**Computed volume per atom, bulk modulus and density: crystals that contain antimony**

SevenNet-l3i5 calculations in SevenNet give the volume per atom, bulk modulus and density shown below for 19 crystals that contain antimony.

| crystal | volume per atom (Å³) | bulk modulus (GPa) | density (g/cm³) |
|---|---|---|---|
| AlGa2Sb3 (Imm2) | 29.768 | 32 | 4.9 |
| BaTiSb2 (I4/mmm) | 31.303 | 40 | 5.7 |
| BiSbTe3 (Immm) | 33.646 | 40 | 7.0 |
| Mg14AgSb (P-6m2) | 22.382 | 41 | 2.6 |
| B3SbO6 (C2) | 11.772 | 49 | 3.5 |
| AlInSbP (P-4m2) | 28.190 | 51 | 4.3 |
| La4BiSb (Cmcm) | 33.776 | 51 | 7.3 |
| Al2GaInSb2As2 (Cc) | 28.233 | 53 | 4.6 |
| Ca3SbN (Pm-3m) | 23.165 | 53 | 3.7 |
| AlGaSbP (R3m) | 25.384 | 54 | 4.1 |
| Al3SbAs2 (P3m1) | 25.712 | 58 | 3.8 |
| Zr6AlSb (C2/m) | 21.983 | 85 | 6.6 |
| PbSbAsO6 (P312) | 14.265 | 99 | 6.5 |
| YNiSb (half-Heusler) | 21.449 | 102 | 7.0 |
| Ni6BiSb5 (R32) | 17.887 | 106 | 9.1 |
| HfTiSbP (P-6m2) | 19.470 | 116 | 8.1 |
| Fe3NiSb4 (P2/m) | 17.119 | 116 | 8.6 |
| Fe2SbP (P-6m2) | 14.720 | 148 | 7.5 |
| Na3Ta2SbO9 (P-3m1) | 12.523 | 186 | 6.2 |

Where the bulk modulus is higher, the volume per atom is usually smaller. One case against the tendency is Zr6AlSb versus B3SbO6: bulk modulus 85 GPa against 49 GPa, but volume per atom 21.983 Å³ against 11.772 Å³, so the volume per atom of Zr6AlSb is larger. Compared with Mg14AgSb, Al2GaInSb2As2 too has a higher bulk modulus (53 GPa to 41 GPa) and yet a larger volume per atom (28.233 Å³ to 22.382 Å³).